**Calculated basal-plane phonon-limited resistivity at 300 K, elastic constant C13, Debye temperature and Young's modulus of crystals of four elements**

All values in the table were calculated with PBEsol in the unnamed code and give the basal-plane phonon-limited resistivity at 300 K, elastic constant C13, Debye temperature and Young's modulus of 10 crystals of four elements.

| crystal | basal-plane phonon-limited resistivity at 300 K (μΩ cm) | C13 (GPa) | elastic Debye temperature (K) | Young's modulus (GPa) |
|---|---|---|---|---|
| Ti3VAl2N2 (P3m1) | 22.01 | 98.9 | 750.8 | 309.6 |
| ZrNbCN (I4_1md) | 22.70 | 113.0 | 714.9 | 448.4 |
| Zr2TiNbN4 (P-6m2) | 77.08 | 152.8 | 687.7 | 390.0 |
| WMoSi2Ge2 (P4mm) | 22.47 | 96.7 | 574.5 | 398.3 |
| HfNbCN (P3m1) | 32.94 | 144.1 | 572.4 | 415.9 |
| ZrHf2TaN4 (I-4m2) | 22.47 | 112.8 | 531.5 | 414.7 |
| TaWSi2Ge2 (P4mm) | 12.73 | 97.5 | 514.3 | 372.0 |
| Al3NiCuRu (P4mm) | 11.51 | 135.2 | 507.8 | 217.3 |
| HfAl2W3C2 (P3m1) | 18.95 | 149.3 | 440.5 | 310.2 |
| TaAlCuAg (P4mm) | 9.33 | 125.4 | 348.9 | 183.4 |

The basal-plane phonon-limited resistivity at 300 K ranges from 9.33 μΩ cm for TaAlCuAg to 77.08 μΩ cm for Zr2TiNbN4. In general, the Young's modulus is higher for crystals whose basal-plane phonon-limited resistivity at 300 K is higher. Against this tendency, Ti3VAl2N2 has a higher basal-plane phonon-limited resistivity at 300 K than TaWSi2Ge2 (22.01 μΩ cm and 12.73 μΩ cm) and still a lower Young's modulus (309.6 GPa and 372.0 GPa). Zr2TiNbN4 is a further exception: its basal-plane phonon-limited resistivity at 300 K is higher than that of ZrNbCN (77.08 μΩ cm vs. 22.70 μΩ cm), yet its Young's modulus is lower than that of ZrNbCN (390.0 GPa vs. 448.4 GPa). Crystals that contain niobium (3 in the table) average 44.24 μΩ cm in basal-plane phonon-limited resistivity at 300 K, the others 17.07 μΩ cm.